Computed change in volume per atom and distance to the site's neighbours for point defects in crystals that contain tin

For 15 point defects in crystals that contain tin I computed the change in volume per atom and distance to the site's neighbours with PET-OMAD-S. The calculations were carried out in UPET, and the table summarizes the results.

| crystal | crystal structure | defect | change in volume (%) | mean distance to neighbours (Å) |
|---|---|---|---|---|
| Si5SnC6 | P3m1 | B-doped, cell of 36 atoms | −1.93 | 1.75 |
| ZnSnO3 | R-3 | 7.14% Ta | −0.08 | 2.01 |
| Ge11Sn | P3m1 | B-doped, cell of 48 atoms | −2.30 | 2.16 |
| Ge3Sn | P3m1 | 25% P | −3.32 | 2.43 |
| Si5Ge7Sn2 | R3m | Ga-doped, cell of 42 atoms | 0.18 | 2.45 |
| Si5Ge6Sn | Pmm2 | P-doped, cell of 24 atoms | −0.71 | 2.45 |
| SiSn | zinc blende | As-doped, cell of 32 atoms | −1.18 | 2.47 |
| AgSnSe2 | R-3m | 25% Ti | −1.88 | 2.63 |
| Ge3Sn5 | P-43m | P-doped, cell of 32 atoms | −0.23 | 2.64 |
| Si3Ge4Sn | Amm2 | 12.5% Bi, −2.4% biaxial strain in the (010) plane | 3.66 | 2.68 |
| CuAu5Sn6 | P-3m1 | 20% Zn | −0.92 | 2.76 |
| Ga4SnSb2Te | I-42m | Hg-doped, cell of 32 atoms | 0.94 | 2.76 |
| Cu2ZnSnS4 | I-4 | 12.5% I | 5.77 | 2.80 |
| SnSb2Te2Se2 | R-3m | Bi-doped, cell of 28 atoms | 0.95 | 2.95 |
| Sn | I4/mmm | 6.25% Pb | 1.05 | 3.35 |

I observe a general tendency for the distance to the site's neighbours to be larger in crystals whose change in volume per atom is larger, with some exceptions. An exception is ZnSnO3 with 7.14% Ta: its change in volume per atom of −0.08 % is larger than that of AgSnSe2 with 25% Ti (−1.88 %), but its distance to the site's neighbours is smaller, 2.01 Å compared with 2.63 Å. In this set, the distance to the site's neighbours is largest for Sn with 6.25% Pb and smallest for B-doped Si5SnC6, at 3.35 Å and 1.75 Å respectively.